Band gap and electron affinity in a set of films with (11-20) faces that contain phosphorus

This table holds calculated band gap and electron affinity for 14 films with (11-20) faces that contain phosphorus. The method was r2SCAN, run in VASP 6.6.1.

```
crystal           crystal structure   film  band gap (eV)  electron affinity (eV)
InB3Sb2P2(11-20)                R3m  7.4 Å          0.760                     4.4
SrZn2P2(11-20)                P-3m1  4.0 Å          1.864                     2.3
In3AsPN(11-20)                 P3m1  6.0 Å          0.693                     4.4
BaCd2P2(11-20)                P-3m1  6.7 Å          0.840                     3.1
NaSnP(11-20)                 P6_3mc  5.9 Å          1.154                     3.2
Al5SbAs3P(11-20)                R3m  8.1 Å          1.233                     4.2
InBP2(11-20)                    R3m  3.6 Å          1.419                     4.1
Al3As2P(11-20)                 P3m1  6.0 Å          0.636                     5.0
Al3AsPN(11-20)                 P3m1  5.5 Å          0.978                     4.5
Al2GaAs2P(11-20)               P3m1  4.0 Å          2.280                     3.6
In3AsP2(11-20)                 P3m1  6.3 Å          0.867                     4.5
Al4SbAsP2(11-20)                R3m  8.1 Å          1.204                     4.2
AlGa4P5(11-20)                  R3m  5.8 Å          0.732                     5.0
Al2In2P3N(11-20)               P3m1  3.8 Å          2.377                     3.4
```

Crystals with a larger band gap tend to have a smaller electron affinity. The rule is not strict. Compare Al5SbAs3P(11-20) and BaCd2P2(11-20). Al5SbAs3P(11-20) has the larger band gap, 1.233 eV against 0.840 eV. But its electron affinity, 4.2 eV, is larger than the 3.1 eV of BaCd2P2(11-20).